# Crystals of four elements: calculated minimum direct gap, effective electron mass and volume per atom

The minimum direct gap, effective electron mass and volume per atom shown here for 14 crystals of four elements were obtained by calculation, with r2SCAN as the method and VASP as the program.

| crystal | structure | minimum direct gap (eV) | electron mass (mₑ) | volume per atom (Å³) |
|---|---|---|---|---|
| LaTaN2O | Fmmm | 1.1 | 0.38 | 13.2 |
| ZnCdHg2Te4 | Pmm2 | 0.4 | 0.03 | 33.6 |
| Mg8TeSe3S4 | P3m1 | 1.9 | 0.26 | 25.2 |
| Sr2MgTeO6 | Fm-3m | 3.4 | 0.39 | 12.4 |
| Cd2HgTe2S | Imm2 | 0.5 | 0.06 | 31.9 |
| Y4Zr3HfO14 | R-3m | 3.5 | 0.75 | 13.1 |
| TiSn3Se2S6 | C2 | 0.5 | 0.47 | 23.8 |
| SnPb4Te3S2 | R-3m | 0.6 | 0.21 | 30.9 |
| SrTiBi2O6 | R32 | 0.9 | 0.93 | 16.4 |
| AlIn4As3P2 | R3m | 0.6 | 0.06 | 26.2 |
| LuAl2BiO6 | P4/mmm | 3.7 | 0.42 | 10.2 |
| Zn6Te4SeS | P3 | 1.3 | 0.15 | 25.9 |
| Cd4TeSe2S | Pm | 0.7 | 0.11 | 29.5 |
| Be3CdTe2S2 | Cmm2 | 1.6 | 0.32 | 21.1 |

If we compare the effective electron mass with the volume per atom, the one generally rises as the other falls, though not in every case. TiSn3Se2S6 does not fit this tendency: its effective electron mass is larger than that of LaTaN2O (0.47 mₑ against 0.38 mₑ), yet its volume per atom is larger (23.8 Å³ against 13.2 Å³). We see the same kind of departure with SrTiBi2O6 and Sr2MgTeO6. Here the effective electron mass is larger for SrTiBi2O6 (0.93 mₑ) than for Sr2MgTeO6 (0.39 mₑ), and still the volume per atom of SrTiBi2O6 is larger, at 16.4 Å³ as opposed to 12.4 Å³ for Sr2MgTeO6. The largest effective electron mass in the table belongs to SrTiBi2O6, at 0.93 mₑ, and the smallest to ZnCdHg2Te4, at 0.03 mₑ. Grouping by whether they contain oxygen, we find a mean effective electron mass of 0.57 mₑ for the 5 that do and 0.19 mₑ for those that do not.